# Calculated density and mean nearest-neighbour distance for crystals of space group P4/mmm

The table lists density and mean nearest-neighbour distance for 15 crystals of space group P4/mmm. All values were calculated at the PBEsol level with VASP 6.6.1.

| crystal | density (g/cm³) | mean nearest-neighbour distance (Å) |
|---|---|---|
| HfNb2N3 | 10.435 | 2.19 |
| TiInCo2N | 8.092 | 2.12 |
| Cr2MoO9 | 3.884 | 1.81 |
| FeSnPb2O6 | 9.137 | 2.08 |
| Tl4NiPtH4 | 11.310 | 1.96 |
| Mg2AgAu | 8.430 | 2.83 |
| BaGe2PbO6 | 8.301 | 2.09 |
| Sr2LaTaO6 | 6.184 | 2.25 |
| InAs | 6.807 | 2.84 |
| KLaTa2O6 | 8.164 | 2.16 |
| Ta4CoRu | 13.672 | 2.58 |
| InAu2N | 9.764 | 2.20 |
| V6Zn2SeC | 5.931 | 2.19 |
| CsNa3 | 1.672 | 3.81 |
| TaNbC2 | 11.260 | 2.22 |

Mean nearest-neighbour distance ranges from 1.81 Å for Cr2MoO9 to 3.81 Å for CsNa3. The values of density give no clear indication of mean nearest-neighbour distance here.

Calculations like these do not establish that every listed crystal can be made. Some are known only on paper.